We calculate density of states near the Fermi level and volume per atom for 12 crystals of space group I4mm that contain nitrogen with PBE, running VASP 6.6.1, and list the results below. The mean atomic mass is not a calculated result. It follows directly from the formula.

```
crystal     DOS within 0.2 eV of the Fermi level (states/eV per atom)  mean atomic mass (u)  volume per atom (Å³)
Zr2V3C2N3                                                        0.70                  40.1                10.534
TiNb2CN2                                                         0.41                  45.6                10.616
Nb2VCN2                                                          0.65                  46.1                10.405
ZrNbCrN3                                                         0.39                  46.4                10.857
HfTi2CN2                                                         0.33                  52.4                10.620
Zr2NbCN2                                                         0.32                  52.6                11.958
Zr2Nb3C2N3                                                       0.38                  52.7                11.596
GaInSbN3                                                         0.23                  58.1                13.587
HfTiNbN3                                                         0.36                  60.2                10.823
ZrHf2Nb2N5                                                       0.35                  70.4                11.415
Hf2Nb2MoN5                                                       0.41                  70.9                11.082
Zr2Ta3C2N3                                                       0.34                  79.1                11.568
```

The density of states near the Fermi level spans from 0.23 states/eV per atom for GaInSbN3 to 0.70 states/eV per atom for Zr2V3C2N3. The table shows the density of states near the Fermi level mostly running against the volume per atom: larger volume per atom, lower density of states near the Fermi level. Not every pair follows the pattern. For Zr2Nb3C2N3 and HfTi2CN2, the volumes per atom are 11.596 Å³ and 10.620 Å³, so Zr2Nb3C2N3 has the larger volume per atom, yet the densities of states near the Fermi level are 0.38 states/eV per atom and 0.33 states/eV per atom, and the density of states near the Fermi level of Zr2Nb3C2N3 is the higher one. One more counterexample comes from Hf2Nb2MoN5 and HfTiNbN3. For volume per atom, we get 11.082 Å³ for Hf2Nb2MoN5 and 10.823 Å³ for HfTiNbN3. For density of states near the Fermi level, we get 0.41 states/eV per atom for Hf2Nb2MoN5 and 0.36 states/eV per atom for HfTiNbN3. So Hf2Nb2MoN5 has the larger volume per atom but the higher density of states near the Fermi level. A close match in volume per atom (10.534 Å³ for Zr2V3C2N3, 10.620 Å³ for HfTi2CN2) goes with a clear difference in density of states near the Fermi level (0.70 states/eV per atom against 0.33 states/eV per atom).